Band gap and mean nearest-neighbour distance of single layers

The table lists the band gap and mean nearest-neighbour distance of 8 single layers. All values were calculated with PBEsol in SIESTA 5.4.2.

```
crystal,band gap (eV),mean nearest-neighbour distance (Å)
PdSe2,1.417,2.442
HfNbMoS6,0.000,2.452
W2Se3S,1.695,2.477
ZrWTeS3,0.000,2.501
VSnSe4,0.000,2.550
HfTeS,0.000,2.643
InSbTe2Se,0.567,2.937
Bi2I5Br,2.553,3.014
```

PdSe2 and HfNbMoS6 are almost alike in mean nearest-neighbour distance, with 2.442 Å and 2.452 Å. In band gap they are clearly apart, with 1.417 eV and 0.000 eV. In this table, knowing the mean nearest-neighbour distance does not tell us much about the band gap. Split the table in two. The 3 crystals that contain tellurium have a mean band gap of 0.189 eV. The rest have 1.133 eV.